PBE calculations in VASP 6.6.1 gave the effective hole mass, mean nearest-neighbour distance and effective electron mass listed here for 15 crystals of space group R3m.

```
crystal        hole mass (mₑ)  mean nearest-neighbour distance (Å)  electron mass (mₑ)
RbAgIBr                 0.875                                 3.14               0.280
LaTlSeS                 0.412                                 3.03               0.833
CuAgIBr                 0.474                                 2.59               0.160
Cd7SeS6                 0.367                                 2.57               0.104
Al2SbAs                 0.180                                 2.54               0.085
MgZnSe2                 0.321                                 2.51               0.129
Al6GaAs7                0.214                                 2.48               0.095
Al4In4SbAs3P4           0.160                                 2.47               0.073
Zn5Se2S3                0.332                                 2.38               0.137
Y2Sc4InN7               0.649                                 2.32               0.322
Tl3SbO3                 0.953                                 2.23               0.600
RbLiTa2O6               1.613                                 2.03               0.695
SiPbC2                  0.240                                 1.98               0.266
BiFeO3                  1.327                                 1.98               2.051
Al4InN5                 0.714                                 1.92               0.276
```

- Of the crystals listed, RbLiTa2O6 had the largest effective hole mass, 1.613 mₑ, and Al4In4SbAs3P4 the smallest effective hole mass, 0.160 mₑ.
- In most pairs of crystals, the one with the larger effective electron mass also had the larger effective hole mass.
- LaTlSeS and RbAgIBr did not fit the tendency. LaTlSeS had the larger effective electron mass, 0.833 mₑ against 0.280 mₑ, and still the smaller effective hole mass, 0.412 mₑ against 0.875 mₑ.
- Crystals that contain oxygen, 3 in all, averaged 1.298 mₑ in effective hole mass, against 0.411 mₑ for the remaining ones.